# The band gap, transverse speed of sound, longitudinal speed of sound and elastic constant C13 of crystals of space group I-4m2

Below are the band gap, transverse speed of sound, longitudinal speed of sound and elastic constant C13 of 10 crystals of space group I-4m2. All values come from calculations with LDA in GPAW.

```
crystal    band gap (eV)  transverse speed of sound (km/s)  longitudinal speed of sound (km/s)  C13 (GPa)
CdHg2S3             0.00                              1.56                               3.603         61
Al2GaAs2P           1.27                              3.36                               5.981         61
MgHg2Te3            0.19                              1.43                               3.032         38
Zn2CdS3             1.57                              2.51                               5.061         69
Be2CdS3             2.63                              3.34                               6.210         71
AlGa2P2N            0.63                              3.79                               6.938         89
ScTaO4              2.68                              3.00                               6.463        132
In2BAsP2            0.00                              2.59                               5.055         67
Mg2CdS3             2.36                              2.42                               5.284         57
AlGa2SbP2           0.55                              3.14                               5.570         57
```

As a tendency, a larger band gap goes with a higher longitudinal speed of sound. A few crystals may depart from it. An exception can be seen in Mg2CdS3 and AlGa2P2N. With a band gap of 2.36 eV against 0.63 eV, Mg2CdS3 has the larger band gap, and still its longitudinal speed of sound is lower: 5.284 km/s against 6.938 km/s for AlGa2P2N. The 4 crystals that contain phosphorus have a mean band gap of 0.61 eV. For the others, the mean is 1.57 eV.